Here are 8 crystals that contain zinc. We calculated their formation energy, volume per atom and band gap with LDA, using CP2K 2026.2. The mean atomic mass isn't a calculated result. It follows straight from the formula.

```
crystal            formation energy (eV/atom)  mean atomic mass (u)  volume per atom (Å³)  band gap (eV)
Zn2Sn3O5 (I4/mmm)                      -1.157                    57                  14.9          0.000
ZnCdHgSe3 (Imm2)                       -0.456                   103                  25.7          0.000
ZnHg3Te2Se2 (Pm)                       -0.223                   135                  29.3          0.000
ZnCdSn4O10 (Amm2)                      -1.662                    51                  13.2          0.794
ZnSe2 (CdI2 type)                      -0.157                    74                  19.0          0.000
MgZnO2 (Pm)                            -2.190                    30                  11.6          1.804
ZnSiP2 (I-42d)                         -0.335                    39                  18.3          1.161
ZnTe (rock salt)                       -0.169                    96                  22.3          0.000
```

Put the volume per atom next to the mean atomic mass. Mostly, when one goes up, so does the other. Here's an exception. The volume per atom of ZnSiP2, 18.3 Å³, is larger than the 14.9 Å³ of Zn2Sn3O5. Even so, the mean atomic mass of ZnSiP2 is lower: 39 u, where Zn2Sn3O5 has 57 u.

Split the table. The 3 crystals that contain oxygen have a mean volume per atom of 13.2 Å³. The others have 22.9 Å³. For the volume per atom, the two ends are ZnHg3Te2Se2 at 29.3 Å³ and MgZnO2 at 11.6 Å³.

Band gaps from LDA are usually smaller than measured ones.